Calculated minimum direct gap and lattice parameter a of crystals of the CsCl type that contain iodine

Here we collect calculated values of the minimum direct gap and lattice parameter a for 6 crystals of the CsCl type that contain iodine. Every value comes from r2SCAN calculations run in VASP 6.6.1.

| crystal | minimum direct gap (eV) | a (Å) |
|---|---|---|
| CsI | 4.6 | 4.6137 |
| RbI | 4.4 | 4.4330 |
| KI | 4.4 | 4.2926 |
| TlI | 2.5 | 4.2441 |
| InI | 1.5 | 4.2161 |
| NaI | 3.4 | 4.0353 |

There is a tendency, rather than a strict rule, for a larger minimum direct gap to accompany a larger lattice parameter a. One case running against this is NaI, whose minimum direct gap (3.4 eV) exceeds that of TlI (2.5 eV) while its lattice parameter a (4.0353 Å) is smaller than that of TlI (4.2441 Å). The minimum direct gap ranges from 1.5 eV for InI up to 4.6 eV for CsI.